Calculated shear modulus, mean nearest-neighbour distance and bulk modulus for crystals that contain oxygen

The table below lists the calculated shear modulus, mean nearest-neighbour distance and bulk modulus of 12 crystals that contain oxygen. All values were obtained with SevenNet-l3i5 in SevenNet 0.13.0.

| crystal | shear modulus (GPa) | mean nearest-neighbour distance (Å) | bulk modulus (GPa) |
|---|---|---|---|
| Hf2SiGeO8 (Cmmm) | 118 | 1.8837 | 223.5 |
| LaLuZr2O7 (Imma) | 81 | 2.1582 | 160.2 |
| La3LuZr4O14 (R-3m) | 80 | 2.1653 | 157.9 |
| TaNb3O8 (P2/m) | 72 | 1.9914 | 204.3 |
| YNbO4 (Cmmm) | 69 | 2.0512 | 165.4 |
| Ca2TiTeO6 (C2/m) | 62 | 2.0757 | 147.0 |
| Nb8Ag2O21 (C2/m) | 55 | 2.0007 | 195.1 |
| MgIn4CdO8 (F-43m) | 49 | 2.1594 | 134.4 |
| Ba2PbBiO6 (C2/m) | 42 | 2.3188 | 102.6 |
| Al2CuS2O2 (Imma) | 42 | 2.0631 | 101.2 |
| MgZn8SnO10 (P-4) | 26 | 2.0226 | 116.3 |
| GeO2 (P4_12_12) | 24 | 1.7627 | 19.2 |

The shear modulus ranges from 24 GPa for GeO2 to 118 GPa for Hf2SiGeO8. Read row by row, the table suggests that the shear modulus mostly follows the bulk modulus upward. The trend fails for Nb8Ag2O21 against La3LuZr4O14: Nb8Ag2O21 leads in bulk modulus (195.1 GPa against 157.9 GPa), but its shear modulus is lower (55 GPa against 80 GPa). Also at odds with the trend are TaNb3O8 and LaLuZr2O7. The bulk modulus of TaNb3O8, 204.3 GPa, is higher than that of LaLuZr2O7, 160.2 GPa, whereas the shear modulus of TaNb3O8, 72 GPa, is lower than the 81 GPa found for LaLuZr2O7.